## Calculated effective hole mass, effective electron mass and band gap for crystals of three elements

Below you will find effective hole mass, effective electron mass and band gap of 8 crystals of three elements. The numbers come from AK13 calculations run in VASP 6.6.1. All structures used here come from an earlier relaxation with HSE06. The average atomic mass needs no calculation of this kind, since the formula fixes it.

| crystal | structure | hole mass (mₑ) | electron mass (mₑ) | mean atomic mass (u) | band gap (eV) |
|---|---|---|---|---|---|
| InAlSb2 | P3m1 | 0.20 | 0.1 | 96.33 | 1.1 |
| AlInAs2 | P3m1 | 0.29 | 0.1 | 72.91 | 1.6 |
| InAlN2 | P3m1 | 0.66 | 0.2 | 42.45 | 1.8 |
| GaAlN2 | P3m1 | 0.77 | 0.3 | 31.18 | 3.9 |
| HgPbTe2 | P-4m2 | 0.84 | 0.3 | 165.75 | 0.6 |
| HgPbS2 | P-4m2 | 1.04 | 0.4 | 117.98 | 1.4 |
| GaBiO3 | Cm | 1.33 | 0.5 | 65.34 | 3.6 |
| CaSn2O5 | C2/c | 2.37 | 0.4 | 44.69 | 2.9 |

In most cases a larger effective electron mass goes along with a larger effective hole mass. GaBiO3 goes against this: its effective electron mass is larger than that of CaSn2O5 (0.5 mₑ against 0.4 mₑ), yet its effective hole mass is smaller (1.33 mₑ against 2.37 mₑ). Crystals that contain indium (3 of them) average 0.1 mₑ in effective electron mass, compared with 0.4 mₑ for the remainder.